For 14 crystals of three elements I computed the volume per atom and Debye temperature using PBE as implemented in SIESTA. The values are collected below.

```
crystal	structure	volume per atom (Å³)	elastic Debye temperature (K)
Li3AuI4	I4/mmm	28.36	161
BaCd2As2	P-3m1	27.98	239
Li2IBr	P4/mmm	24.18	233
GaAlAs2	P3m1	24.07	349
SrPbO2	P4/mmm	18.03	321
InNiAu2	Pmmm	16.87	209
LaOF	P4/nmm	16.38	378
ZrCdCu2	Heusler	16.32	343
LaOF	R-3m	16.18	388
ScCrMo2	P2/m	15.78	362
Cd2SnO4	spinel	14.68	317
Al2FeRh	Heusler	12.76	568
Li6CS	P-6m2	12.65	580
HfGeO4	Cmmm	11.45	538
```

Where the volume per atom is larger, the Debye temperature tends to be lower, with some exceptions. Compare LaOF (P4/nmm) with Cd2SnO4: the first has the larger volume per atom (16.38 Å³ against 14.68 Å³) and still the higher Debye temperature (378 K against 317 K). A further exception appears when I compare BaCd2As2 with InNiAu2. BaCd2As2 has the larger volume per atom of the two, 27.98 Å³ against 16.87 Å³, yet the Debye temperature of BaCd2As2 is higher, with 239 K against 209 K for InNiAu2. The Debye temperature ranges from 161 K for Li3AuI4 to 580 K for Li6CS.